### Crystals of space group P3m1 that contain selenium compared by formation energy and lattice parameter a

The table below lists the formation energy and lattice parameter a of 16 crystals of space group P3m1 that contain selenium, as calculated with PBE+D3(BJ) in GPAW. The column for mean atomic mass is included for comparison. It is fixed by the formula rather than obtained from the calculations.

| crystal | formation energy (eV/atom) | mean atomic mass (u) | a (Å) |
|---|---|---|---|
| TaW2MoSe8 | -0.65 | 106.36 | 3.3146 |
| Ti2Pt2Se7S | -0.75 | 89.23 | 3.6203 |
| ReMo3Se7S | -0.57 | 88.24 | 3.2484 |
| W2Mo2Se5S3 | -0.76 | 87.55 | 3.2287 |
| Mo2TeSe3 | -0.57 | 92.74 | 3.3271 |
| TiW3SeS7 | -0.98 | 75.23 | 3.2002 |
| W2Te3Se | -0.18 | 138.24 | 3.4347 |
| W4Se3S5 | -0.80 | 94.38 | 3.1982 |
| VMo2Se3S3 | -0.85 | 63.99 | 3.2195 |
| Ga3InSe4 | -0.53 | 79.98 | 3.8363 |
| NbMo3SeS7 | -1.01 | 57.01 | 3.2012 |
| WMoSe3S | -0.70 | 91.46 | 3.2433 |
| Mo4Te2Se3S3 | -0.67 | 81.01 | 3.2760 |
| Sb5AsTe3Se3 | -0.12 | 108.62 | 4.1345 |
| Bi3Te2Se | -0.23 | 160.19 | 4.3546 |
| Sn4TeSeS6 | -0.22 | 72.81 | 3.6078 |

There is a tendency for formation energy and lattice parameter a to go together: a higher formation energy generally comes with a larger lattice parameter a. An exception is ReMo3Se7S: its formation energy is higher than that of Ti2Pt2Se7S (-0.57 eV/atom against -0.75 eV/atom), yet its lattice parameter a is smaller (3.2484 Å against 3.6203 Å). The 10 crystals that contain sulfur have a mean lattice parameter a of 3.3044 Å, the others one of 3.7336 Å.